Elastic constant C13, shear modulus and density of crystals of space group I4/mmm that contain platinum

UPET calculations with PET-OMat-S supplied the elastic constant C13, shear modulus and density of the 9 crystals of space group I4/mmm that contain platinum tabulated below.

```
crystal	C13 (GPa)	shear modulus (GPa)	density (g/cm³)
Pd3Pt5	196.20	44.1	17.4
Fe2CoPt5	132.64	97.4	16.6
Mn2CoNi12Pt	149.57	88.0	9.7
VPt8	214.38	71.5	19.5
Pt8Si3Ge	157.23	58.3	14.8
Al2Pt	93.02	48.1	9.0
Be12Pt	43.37	55.4	4.6
Co3Pd2Pt2	156.36	75.0	13.6
AlCo2Pt	138.66	57.3	11.1
```

Crystals with a higher elastic constant C13 tend to have a higher density as well. Compared with Fe2CoPt5, Mn2CoNi12Pt has a higher elastic constant C13, 149.57 GPa against 132.64 GPa. Even so, its density of 9.7 g/cm³ is lower than that of Fe2CoPt5, 16.6 g/cm³. In this set the density is highest for VPt8 (19.5 g/cm³) and lowest for Be12Pt (4.6 g/cm³).